Each row of the table is one of 8 crystals with the zinc-blende structure. The maximum zone-centre phonon frequency without LO shift and heat capacity at 300 K are given for each. The calculations used PBEsol and were run in VASP.

```
crystal	max. phonon at Γ, no LO shift (cm⁻¹)	isobaric heat capacity at 300 K (J/(K·mol of atoms))
HgTe	109.14	24.6
CdTe	141.63	24.4
CdSe	167.87	24.1
CdS	233.90	23.2
MgSe	271.00	23.0
MgS	333.48	22.0
AlAs	353.44	22.1
MgO	499.68	18.3
```

Start with the extremes. MgO has the highest maximum zone-centre phonon frequency without LO shift in the table, at 499.68 cm⁻¹. HgTe has the lowest, at 109.14 cm⁻¹. A rough rule holds in this set. A higher heat capacity at 300 K tends to come with a lower maximum zone-centre phonon frequency without LO shift. Treat it as a tendency only. Here is a case that breaks the rule. AlAs has a heat capacity at 300 K of 22.1 J/(K·mol of atoms), MgS one of 22.0 J/(K·mol of atoms). So the heat capacity at 300 K is higher for AlAs. Its maximum zone-centre phonon frequency without LO shift is 353.44 cm⁻¹, though, and that is higher than 333.48 cm⁻¹ for MgS. Take the series CdS 233.90 cm⁻¹, CdSe 167.87 cm⁻¹, CdTe 141.63 cm⁻¹. One element is swapped for the next one down its group. Each swap lowers the maximum zone-centre phonon frequency without LO shift. The mean maximum zone-centre phonon frequency without LO shift is 368.05 cm⁻¹ for the 3 crystals that contain magnesium. It is 201.20 cm⁻¹ for the others in the table.